Results for films that contain platinum: mean nearest-neighbour distance and surface energy

This page collects calculated mean nearest-neighbour distance and surface energy for 8 films that contain platinum. The calculations used MEAM as implemented in LAMMPS.

```
crystal      crystal structure    film  mean nearest-neighbour distance (Å)  surface energy (J/m²)
TiPt(100)                 Pmma  11.6 Å                                 2.77                  2.517
PtMo(100)                 Pmma   9.0 Å                                 2.68                  2.286
FePt(10-10)               R-3m   6.3 Å                                 2.59                  2.523
CuPt(11-20)               R-3m   8.1 Å                                 2.55                  1.957
Fe3Pt(111)          Cu3Au type   4.2 Å                                 2.53                  2.306
Cu2Pt(010)              P2_1/m   6.8 Å                                 2.52                  1.764
Cu3Pt(110)                Pmmm   4.3 Å                                 2.51                  1.407
Ni2Pt(100)                Immm   5.3 Å                                 2.47                  2.153
```

The mean nearest-neighbour distance is largest for TiPt(100) and smallest for Ni2Pt(100), with values of 2.77 Å and 2.47 Å. Sorting by mean nearest-neighbour distance roughly sorts by surface energy too: a larger mean nearest-neighbour distance mostly goes with a higher surface energy. The tendency does not hold for Cu2Pt(010) and Ni2Pt(100). With a mean nearest-neighbour distance of 2.52 Å against 2.47 Å, Cu2Pt(010) still has a surface energy of 1.764 J/m², which is lower than the 2.153 J/m² of Ni2Pt(100). Similar mean nearest-neighbour distances do not imply similar surface energies: Fe3Pt(111) and Cu2Pt(010) have mean nearest-neighbour distances of 2.53 Å and 2.52 Å but surface energies of 2.306 J/m² and 1.764 J/m².